Values of mean nearest-neighbour distance and surface energy in films that contain carbon

For 16 films that contain carbon, the mean nearest-neighbour distance and surface energy given below were calculated with PET-OMAD-S using UPET 0.3.1.

| crystal | crystal structure | film | mean nearest-neighbour distance (Å) | surface energy (J/m²) |
|---|---|---|---|---|
| LaC2(110) | I4/mmm | 16.8 Å | 1.750 | 0.334 |
| Si2Ge2SnC(010) | Imm2 | 7.7 Å | 2.225 | 1.054 |
| LiMoC2(11-20) | R-3m | 9.2 Å | 2.007 | 1.353 |
| NbC(001) | rock salt | 13.4 Å | 2.167 | 1.433 |
| Si3GeC2(100) | I-4m2 | 6.5 Å | 1.936 | 1.435 |
| HfTa2Nb2C5(010) | Cm | 8.9 Å | 2.154 | 1.612 |
| ZrC(001) | rock salt | 7.1 Å | 2.272 | 1.821 |
| Zr3HfNb2C3N3(10-10) | P31m | 4.8 Å | 2.062 | 2.937 |
| TaNbCN(11-20) | R3m | 7.8 Å | 2.114 | 2.987 |
| TaV2MoC4(010) | C2/m | 4.5 Å | 2.045 | 3.159 |
| ScNbC2(11-20) | R-3m | 7.9 Å | 2.146 | 3.177 |
| TaC(110) | rock salt | 7.8 Å | 2.140 | 3.483 |
| Hf2CN(10-10) | R-3m | 5.5 Å | 2.080 | 3.506 |
| Ta2NbC3(10-10) | P-3m1 | 8.2 Å | 2.085 | 3.630 |
| V2C(11-20) | CdI2 type | 7.1 Å | 1.964 | 3.636 |
| Hf3C2N(001) | Immm | 14.6 Å | 2.216 | 4.086 |

The surface energy does not follow the mean nearest-neighbour distance in any evident manner here. The 4 crystals that contain nitrogen have a mean surface energy of 3.379 J/m². For the others, the mean is 2.177 J/m². Si2Ge2SnC(010) and Hf3C2N(001) have nearly the same mean nearest-neighbour distance (2.225 Å and 2.216 Å) but clearly different values of the surface energy, at 1.054 J/m² and 4.086 J/m².